# Calculated elastic constant C44, elastic constant C11 and longitudinal speed of sound of crystals of space group P4/mmm that contain sulfur

Using MACE-MPA-0 in MACE, elastic constant C44, elastic constant C11 and longitudinal speed of sound were calculated for 15 crystals of space group P4/mmm that contain sulfur, and the table gives the results.

```
crystal    C44 (GPa)  C11 (GPa)  longitudinal speed of sound (km/s)
SnPb3Te3S         12         65                                 3.0
CdSnSeS           16         71                                 3.6
Eu2TeS            19         75                                 3.5
Ga2TeS            20         91                                 4.1
BaPbSO2           17         94                                 3.6
CdHgS2            25        103                                 3.7
YPbPS             23        111                                 4.4
BaTiSO2           51        191                                 6.2
NdTiSO2           23        238                                 6.0
TiPbSO2           36        246                                 5.3
CaSnSO2           26        254                                 5.7
EuZrSO2           23        258                                 5.1
EuHfSO2           26        275                                 4.7
EuTiSO2           45        276                                 6.3
CaTiSO2           44        297                                 8.1
```

CaTiSO2 shows the highest longitudinal speed of sound here (8.1 km/s), SnPb3Te3S the lowest (3.0 km/s). Crystals with a higher elastic constant C44 mostly have a higher longitudinal speed of sound as well, though not without exceptions.

EuHfSO2 runs against this: its elastic constant C44 is higher than that of NdTiSO2 (26 GPa against 23 GPa), yet its longitudinal speed of sound, 4.7 km/s, is lower than the 6.0 km/s of NdTiSO2. Replacing one element by the next heavier member of its group, as in EuTiSO2 6.3 km/s, EuZrSO2 5.1 km/s, EuHfSO2 4.7 km/s, lowers the longitudinal speed of sound at every step.